# Computed gap between filled and empty levels and maximum atomic spin moment for point defects in crystals that contain oxygen

Below are 7 point defects in crystals that contain oxygen. The gap between filled and empty levels and maximum atomic spin moment in the table come from HSE06 calculations run in the unnamed code.

| crystal | crystal structure | defect | gap between filled and empty levels (eV) | max. spin moment of an atom (μB) |
|---|---|---|---|---|
| PbTiO3 | P2_1/m | Bi-doped, cell of 30 atoms | 1.302 | 0.2 |
| Nb2O5 | C2/c | H-doped, cell of 28 atoms | 1.190 | 0.4 |
| LiTaO3 | R3c | 25% Ga | 1.280 | 0.6 |
| MgO | rock salt | Se-doped, cell of 54 atoms | 2.232 | 0.7 |
| Y2O3 | Ia-3 | far pair of Au dopants, cell of 40 atoms | 1.729 | 0.9 |
| SnO2 | Pbcn | 25% Mn | 3.244 | 2.8 |
| BiFeO3 | R3c | Rh-doped, cell of 40 atoms | 3.080 | 4.1 |

There is a tendency for the gap between filled and empty levels to be larger where the maximum atomic spin moment is larger. An exception to this is H-doped Nb2O5 compared with Bi-doped PbTiO3. Its maximum atomic spin moment is larger (0.4 μB against 0.2 μB), and still its gap between filled and empty levels (1.190 eV) is smaller than that of Bi-doped PbTiO3 (1.302 eV).